# Results for crystals that contain silicon: transverse speed of sound, Young's modulus and density

The following table lists 15 crystals that contain silicon together with their transverse speed of sound, Young's modulus and density, values that were obtained from MACE-MPA-0+D3(BJ) calculations carried out in MACE 0.3.16.

<table>
<tr><th>crystal</th><th>transverse speed of sound (km/s)</th><th>Young's modulus (GPa)</th><th>density (g/cm³)</th></tr>
<tr><td>CuSiBiS (R3m)</td><td>1.84</td><td>56.34</td><td>6.1</td></tr>
<tr><td>SiSn2PbO8 (C2)</td><td>2.17</td><td>77.55</td><td>6.0</td></tr>
<tr><td>Mg6SiSn2 (Immm)</td><td>2.81</td><td>66.58</td><td>3.2</td></tr>
<tr><td>Zn4SiGeO8 (I-4)</td><td>2.81</td><td>104.42</td><td>4.9</td></tr>
<tr><td>Zr2HfSiO8 (C222)</td><td>2.95</td><td>133.55</td><td>5.5</td></tr>
<tr><td>Si4GeSnO12 (C2)</td><td>3.14</td><td>78.30</td><td>3.4</td></tr>
<tr><td>MgZnSiGeO6 (Cc)</td><td>3.23</td><td>109.21</td><td>4.2</td></tr>
<tr><td>Mg2SiGeO6 (Cm)</td><td>3.71</td><td>154.28</td><td>4.2</td></tr>
<tr><td>Be2SiGeAsP3 (P1)</td><td>3.84</td><td>130.45</td><td>3.5</td></tr>
<tr><td>Si2PbN4 (Imma)</td><td>4.23</td><td>325.39</td><td>7.2</td></tr>
<tr><td>SiGeSn2O8 (Pmmm)</td><td>4.37</td><td>298.16</td><td>6.1</td></tr>
<tr><td>ZrSi2Ge4SnO16 (Cm)</td><td>4.71</td><td>318.84</td><td>5.7</td></tr>
<tr><td>HfSi2GeO8 (P-1)</td><td>4.80</td><td>373.94</td><td>6.5</td></tr>
<tr><td>Si2GeSnO8 (Pmmm)</td><td>5.00</td><td>344.38</td><td>5.5</td></tr>
<tr><td>AlSiCN (P3m1)</td><td>6.40</td><td>331.30</td><td>3.2</td></tr>
</table>

Of all the crystals listed, AlSiCN shows the highest transverse speed of sound (6.40 km/s), while the lowest transverse speed of sound belongs to CuSiBiS (1.84 km/s). There is a general tendency for the transverse speed of sound to increase along with the Young's modulus: a higher Young's modulus usually goes together with a higher transverse speed of sound. Zr2HfSiO8 runs against this tendency: its Young's modulus of 133.55 GPa is higher than that of MgZnSiGeO6 (109.21 GPa), yet its transverse speed of sound, 2.95 km/s, is lower than the 3.23 km/s found for MgZnSiGeO6. Si2PbN4 and AlSiCN share almost the same Young's modulus (325.39 GPa as against 331.30 GPa), and yet the transverse speed of sound of Si2PbN4, 4.23 km/s, stands clearly apart from the 6.40 km/s of AlSiCN.